# Crystals of space group Amm2 compared by volume per atom and density

Values: volume per atom and density of 16 crystals of space group Amm2, obtained from GFN1-xTB calculations run in tblite. No calculation is needed for the mean atomic mass: the formula gives it.

```
crystal      volume per atom (Å³)  mean atomic mass (u)  density (g/cm³)
ZrSi3C4                      12.5                  27.9             3.72
Al2Ga2As3N                   19.9                  54.0             4.50
Al12SbAsP10                  21.7                  34.6             2.65
Al3GaAsP3                    21.7                  39.8             3.05
Al4SbP3                      22.1                  40.3             3.03
Si6GeSn                      23.2                  45.0             3.22
Ga4AsP3                      22.8                  55.8             4.06
GeC7                          7.2                  19.6             4.51
Ga4SbP3                      23.9                  61.7             4.28
In4SbP3                      28.2                  84.2             4.96
B6AsN5                        9.6                  17.5             3.03
Ge5C3                        15.7                  49.9             5.27
Si5Ge2Sn                     23.5                  50.5             3.57
SiC7                          7.0                  14.0             3.33
RhRu11                       14.1                 101.2            11.93
B4SbP3                       13.1                  32.2             4.09
```

Broadly, mean atomic mass and volume per atom rise together, so a higher mean atomic mass usually means a larger volume per atom. The trend fails for RhRu11 against Si6GeSn. With the higher mean atomic mass (101.2 u against 45.0 u), RhRu11 has the smaller volume per atom (14.1 Å³ against 23.2 Å³). Of all entries, In4SbP3 has the largest volume per atom, at 28.2 Å³, while SiC7 has the smallest, at 7.0 Å³.